A table of 7 crystals of space group I-42m that contain oxygen is given below, with the volume per atom, lattice parameter c and band gap of each. These quantities were computed with r2SCAN-L, and VASP was used for the calculations.

| crystal | volume per atom (Å³) | c (Å) | band gap (eV) |
|---|---|---|---|
| SrLaZr2O6 | 14.00 | 8.4377 | 0.0 |
| SrLaTi2O6 | 12.09 | 7.9223 | 0.0 |
| Li3BiO4 | 11.82 | 8.9749 | 1.5 |
| Li3PO4 | 9.47 | 8.2138 | 6.4 |
| Li3NbO4 | 11.22 | 8.8889 | 5.4 |
| Li3VO4 | 10.45 | 8.6884 | 4.0 |
| SrLaNb2O6 | 13.20 | 8.1971 | 0.0 |

A larger volume per atom mostly goes with a smaller band gap in this table, but not in every case. An exception to this tendency is formed by Li3NbO4 and Li3VO4. The volume per atom of Li3NbO4 is larger (11.22 Å³ against 10.45 Å³), yet its band gap (5.4 eV) is larger than that of Li3VO4 (4.0 eV). For SrLaZr2O6, the volume per atom is largest in the table, at 14.00 Å³. For Li3PO4, it is smallest, at 9.47 Å³.

These results do not indicate whether each crystal can be made. Some of the crystals have so far been described only on paper.